For 14 crystals that contain silicon we have calculated the density of states near the Fermi level and bulk modulus with LDA, using VASP 6.6.1, and the results are collected in the following table.

```
crystal        structure  DOS within 0.2 eV of the Fermi level (states/eV per atom)  bulk modulus (GPa)
TiNbSi2             Pmmm                                                      0.579              163.17
Ni2PdPtSi2          P3m1                                                      0.400              172.52
RuSi           CsCl type                                                      0.117              288.28
Pd2Si       antifluorite                                                      0.578              194.75
Si2Pb3C            I-4m2                                                      0.227               60.85
PtIrSi2           Pmn2_1                                                      0.130              230.36
FeCoRuSi           F-43m                                                      0.701              269.47
TiTaSi2             Pmmm                                                      0.534              170.98
AuSiAs      half-Heusler                                                      0.292              114.49
Ni3Si         Cu3Au type                                                      0.524              257.46
CrWSi4              Cmmm                                                      0.114              223.73
TaSi                Cmmm                                                      0.413              198.56
VWSi2               Pmmm                                                      0.659              218.16
MoSiGe              I4mm                                                      0.122              204.60
```

The bulk modulus spans a range from 60.85 GPa for Si2Pb3C up to 288.28 GPa for RuSi. Between the density of states near the Fermi level and the bulk modulus no clear relation can be seen in this table.